**Table: minimum direct gap and ionisation energy for sheets that contain antimony**

The table below lists the minimum direct gap and ionisation energy of 7 sheets that contain antimony, all calculated with RPBE+D3 in GPAW 26.7.0. The atomic positions and cell shapes used here were obtained earlier with PBE+D3(BJ).

```
crystal,form,minimum direct gap (eV),ionisation energy (eV)
SbBr3,single layer,2.7,6.32
BiSbS3,2 layers,1.5,5.29
BiSbTe3,single layer,1.1,4.80
Sb2Se3,2 layers,1.0,4.68
BiSb3Te4Se2,single layer,1.1,4.72
Sb2S3,2 layers,1.1,5.63
Sb2Te3,2 layers,0.4,4.54
```

The ionisation energy ranges from 4.54 eV for Sb2Te3 up to 6.32 eV for SbBr3. If you sort by minimum direct gap, you will see the ionisation energy climb along with it for most of the crystals, though not for every one.

Take BiSbS3 (minimum direct gap 1.5 eV, ionisation energy 5.29 eV) and Sb2S3 (minimum direct gap 1.1 eV, ionisation energy 5.63 eV). The first has the larger minimum direct gap, but its ionisation energy is lower, which goes against the trend. The mean ionisation energy is 4.69 eV among the 3 crystals that contain tellurium and 5.48 eV among the rest.